We calculated refractive index and band gap for 13 crystals that contain antimony with r2SCAN in the unnamed plane-wave code, and the results are collected in the table below. Mean atomic mass is listed for reference only. It comes from the formula, not from the calculations.

| crystal | structure | long-wavelength refractive index | band gap (eV) | mean atomic mass (u) |
|---|---|---|---|---|
| Li2YSbTeSe3 | Pm | 2.970 | 1.257 | 73.6 |
| Sr2Sb2S3O2 | C2/m | 2.802 | 1.337 | 60.8 |
| NbSbO4 | Pnna | 2.349 | 2.823 | 46.4 |
| Cs4Ca4SbAs2P | I4mm | 2.327 | 2.020 | 82.9 |
| Na3SbSe4 | I-43m | 2.297 | 1.439 | 63.3 |
| Na3SbSe3S | R3m | 2.229 | 1.573 | 57.5 |
| AlSbO3 | R3m | 2.160 | 3.618 | 39.3 |
| Na3SbSeS3 | R3m | 2.132 | 2.153 | 45.7 |
| Cs2AgSbCl6 | Fm-3m | 2.024 | 1.644 | 70.8 |
| Ba2LaSbO6 | Fm-3m | 1.999 | 4.942 | 63.1 |
| K2NaSbS4 | I-42m | 1.967 | 2.662 | 43.9 |
| SrBiSbO6 | P312 | 1.914 | 2.285 | 57.2 |
| SrSb2O6 | P-31m | 1.800 | 3.728 | 47.5 |

Sorting by refractive index mostly sorts by band gap in reverse: crystals with a higher refractive index generally show a smaller band gap. The trend breaks for NbSbO4 and Cs2AgSbCl6. With 2.349 against 2.024, the refractive index of NbSbO4 is higher, while its band gap of 2.823 eV is larger than the 1.644 eV of Cs2AgSbCl6. The refractive index hardly differs between Ba2LaSbO6 (1.999) and K2NaSbS4 (1.967), while the band gap clearly does (4.942 eV and 2.662 eV).

These results say nothing about whether each crystal can be made. A few of them exist only on paper.